Calculated density of states near the Fermi level, volume per atom and formation energy of crystals of space group Pmm2

For 12 crystals of space group Pmm2, the density of states near the Fermi level, volume per atom and formation energy were calculated with PBE, using GPAW. The results are collected in the following table. It is common for PBE to overestimate volumes slightly, so the densities obtained were expected to be slightly low.

| crystal | DOS within 0.2 eV of the Fermi level (states/eV per atom) | volume per atom (Å³) | formation energy (eV/atom) |
|---|---|---|---|
| NiPdSiGe | 0.31 | 14.0 | −0.324 |
| HfTiTa2Si4 | 0.46 | 16.3 | −0.345 |
| AlSb3As4 | 0.19 | 25.2 | −0.013 |
| CdAg2Pb | 0.31 | 22.1 | 0.047 |
| Nb3Zn | 1.03 | 17.5 | 0.131 |
| TaNbCN | 0.55 | 11.2 | −0.724 |
| CuAg2Sn | 0.28 | 17.9 | 0.036 |
| TiTaSiGe | 0.49 | 16.1 | −0.325 |
| TiVW2Si4 | 0.56 | 14.6 | −0.218 |
| TaCrCN | 0.20 | 9.8 | −0.425 |
| Ag6SnSb | 0.25 | 19.6 | 0.001 |
| NbGeSnC | 0.59 | 20.0 | 0.503 |

The volume per atom and the formation energy went largely together: a larger volume per atom usually came with a higher formation energy. An exception was found in AlSb3As4 and Nb3Zn. Although the volume per atom was larger for AlSb3As4 (25.2 Å³) than for Nb3Zn (17.5 Å³), the formation energy of AlSb3As4 was lower: −0.013 eV/atom against 0.131 eV/atom. A further exception was HfTiTa2Si4. Its volume per atom (16.3 Å³) was larger than that of NiPdSiGe (14.0 Å³), yet its formation energy (−0.345 eV/atom) was lower than the −0.324 eV/atom found for NiPdSiGe.